What follows is a table of volume per atom and density for 11 crystals that contain cadmium, computed with UPET 0.3.1 at the PET-MAD-S 1.6 level. The column with the mean atomic mass is taken from the formula of each crystal rather than from the calculations.

\begin{tabular}{lrrrr}
\hline
crystal & structure & volume per atom (Å³) & mean atomic mass (u) & density (g/cm³) \\
\hline
Cd6Hg2Te6SeS & R3m & 33.185 & 122.02 & 6.1 \\
LaCd4 & I4/mmm & 24.965 & 117.71 & 7.8 \\
CdAg3 & P6\_3/mmc & 17.983 & 109.00 & 10.1 \\
CdGeBiN & P3m1 & 23.292 & 102.01 & 7.3 \\
Zn3CdTeSe2S & Pmm2 & 24.716 & 78.27 & 5.3 \\
MgCd5Se3S3 & P3m1 & 26.575 & 76.62 & 4.8 \\
CdCu2WO4 & I4mm & 16.890 & 60.92 & 6.0 \\
CdCu2SnS4 & I-4 & 21.216 & 60.81 & 4.8 \\
Zn2CdS3 & Imm2 & 21.322 & 56.56 & 4.4 \\
MgCd4O5 & P6\_3mc & 15.376 & 55.39 & 6.0 \\
K3MgCd2F9 & P-3m1 & 15.201 & 35.83 & 3.9 \\
\hline
\end{tabular}

The volume per atom ranges from 15.201 Å³ for K3MgCd2F9 up to 33.185 Å³ for Cd6Hg2Te6SeS. A higher mean atomic mass mostly goes together with a larger volume per atom in this set, with some exceptions. Set against MgCd5Se3S3, CdAg3 breaks the pattern: with 109.00 u its mean atomic mass is higher than the 76.62 u of MgCd5Se3S3, but with 17.983 Å³ its volume per atom is smaller than the 26.575 Å³ of MgCd5Se3S3. The 3 crystals that contain selenium have a mean volume per atom of 28.159 Å³, compared with 19.531 Å³ for the rest.